Fermi velocity and formation energy, crystals that contain copper

Listed below are 9 crystals that contain copper. Their Fermi velocity and formation energy were calculated in GPAW with MS2.

```
crystal     structure  mean Fermi velocity (×10⁵ m/s)  formation energy (eV/atom)
LiCu2Ge       Heusler                           11.01                     −0.1946
TaCu2Ru        P4/mmm                            3.82                     −0.0395
MgCu2Ge       Heusler                            7.63                     −0.0419
Cu2C     antifluorite                            6.81                      1.0050
CuPt             R-3m                            7.41                     −0.1520
Cu2AgGe       Heusler                           10.03                      0.0771
CuPt        CsCl type                            3.10                     −0.0834
CuAg          WC type                           11.05                      0.1418
ZnCu2Ge       Heusler                            8.48                      0.0613
```

No clear link between formation energy and Fermi velocity appears here.